### Maximum gap near the Fermi level and maximum atomic spin moment of point defects in crystals that contain oxygen

For each of 8 point defects in crystals that contain oxygen, the table gives the maximum gap near the Fermi level and maximum atomic spin moment as calculated with r2SCAN in the unnamed code. The geometries used were relaxed with LDA in advance.

```
crystal     crystal structure                                                             defect  max. gap near the Fermi level (eV)  max. spin moment of an atom (μB)
HfMnO3                    R3c                                        O vacancy, cell of 39 atoms                                1.34                               4.0
ZrTiO4                  I-4m2  Sc-doped, −1% biaxial strain in the (001) plane, cell of 30 atoms                                2.98                               0.2
BaSrTiSnO6               Pmm2                         O vacancy (next to 1 Ti), cell of 29 atoms                                2.63                               0.4
Ba3GeO5                I4/mcm                        Ba vacancy (10-fold site), cell of 35 atoms                                4.51                               0.5
ScZnInO4                  R3m                                Zn-on-In antisite, cell of 28 atoms                                2.57                               0.1
YScAl2O6                   R3                                         Ge-doped, cell of 40 atoms                                2.81                               0.2
Ta3NbO10                   Pm                                  Nb interstitial, cell of 29 atoms                                2.00                               0.1
Ti2NbVO8                   Cm                                         Zr-doped, cell of 36 atoms                                2.45                               1.3
```

The maximum gap near the Fermi level of the Ba vacancy in Ba3GeO5 is the largest in the table, at 4.51 eV, and that of the O vacancy in HfMnO3 the smallest, at 1.34 eV. No clear link between the maximum gap near the Fermi level and the maximum atomic spin moment appears in these data.